# Films with (100) faces, calculated ionisation energy, band gap and electron affinity

Table lists 14 films with (100) faces with ionisation energy, band gap and electron affinity, calculated with HSE06@PBE in GPAW 26.7.0. Relaxation was done separately, with PBE.

| crystal | crystal structure | film | ionisation energy (eV) | band gap (eV) | electron affinity (eV) |
|---|---|---|---|---|---|
| CsLiBr2(100) | P4/nmm | 15.7 Å | 6.77 | 5.268 | 1.50 |
| Sr4Sb2O(100) | I4/mmm | 10.0 Å | 3.15 | 0.867 | 2.28 |
| BaZnPF(100) | P4/nmm | 8.3 Å | 4.29 | 1.953 | 2.34 |
| MgSiO3(100) | C2/m | 6.3 Å | 9.10 | 6.594 | 2.51 |
| BaCdSbF(100) | P4/nmm | 4.6 Å | 4.01 | 1.196 | 2.81 |
| Li3AgBrCl3(100) | I4mm | 12.9 Å | 6.91 | 4.066 | 2.84 |
| Si5Ge(100) | Imm2 | 5.8 Å, H-capped | 5.23 | 2.192 | 3.03 |
| Ta2O5(100) | Cmmm | 5.8 Å | 7.32 | 4.138 | 3.18 |
| Li3PS4(100) | I-42m | 11.2 Å | 6.52 | 3.290 | 3.23 |
| GaInAsP(100) | Pmn2_1 | 4.1 Å | 5.75 | 2.404 | 3.35 |
| ZnSO4(100) | I-4 | 10.0 Å | 9.72 | 6.160 | 3.56 |
| AlGa2Sb2As(100) | Imm2 | 4.3 Å | 5.26 | 1.366 | 3.89 |
| Ge4Se5S3(100) | C2 | 15.3 Å | 6.36 | 2.266 | 4.09 |
| LiAgF2(100) | Pmn2_1 | 9.4 Å | 7.52 | 2.821 | 4.70 |

Crystals with a larger band gap mostly have a higher ionisation energy as well. CsLiBr2(100) and LiAgF2(100) go against the trend. Band gap: 5.268 eV and 2.821 eV. Ionisation energy: 6.77 eV and 7.52 eV, so the ionisation energy of CsLiBr2(100) is lower. Mean ionisation energy: 4.14 eV for the 3 crystals that contain antimony, 6.86 eV for the others. The highest ionisation energy belongs to ZnSO4(100) (9.72 eV) and the lowest to Sr4Sb2O(100) (3.15 eV).